Computed band gaps for a set of crystals of space group C2/m that contain oxygen

The table below lists the band gaps of 11 crystals of space group C2/m that contain oxygen, as calculated with revPBE in SIESTA 5.4.2. Structural relaxation was carried out earlier with PBE, and the relaxed structures served as input for these calculations. No calculation is needed for the mean atomic mass, since it follows from the formula alone.

| crystal | band gap (eV) | mean atomic mass (u) |
|---|---|---|
| Ti3NbO8 | 0.0 | 30 |
| BaAu2PbO4 | 0.0 | 100 |
| MgSiO3 | 4.3 | 20 |
| Sc2Ge2O7 | 4.2 | 32 |
| TaNb3O8 | 0.0 | 49 |
| AlGaO3 | 3.0 | 29 |
| Al2O3 | 4.5 | 20 |
| TiO2 | 2.7 | 27 |
| VO2 | 0.0 | 28 |
| ZnSiO3 | 2.9 | 28 |
| YAl3O6 | 4.5 | 27 |

Averaged over the 3 crystals that contain aluminium, the band gap is 4.0 eV. For the rest of the table the mean is 1.8 eV. Across the table, crystals with a higher mean atomic mass mostly have a smaller band gap, although the link is not strict. One exception is Sc2Ge2O7 compared with VO2. Although the mean atomic mass of Sc2Ge2O7 is higher, at 32 u against 28 u, its band gap of 4.2 eV is larger than the 0.0 eV of VO2.

Band gaps calculated with revPBE are usually smaller than measured ones.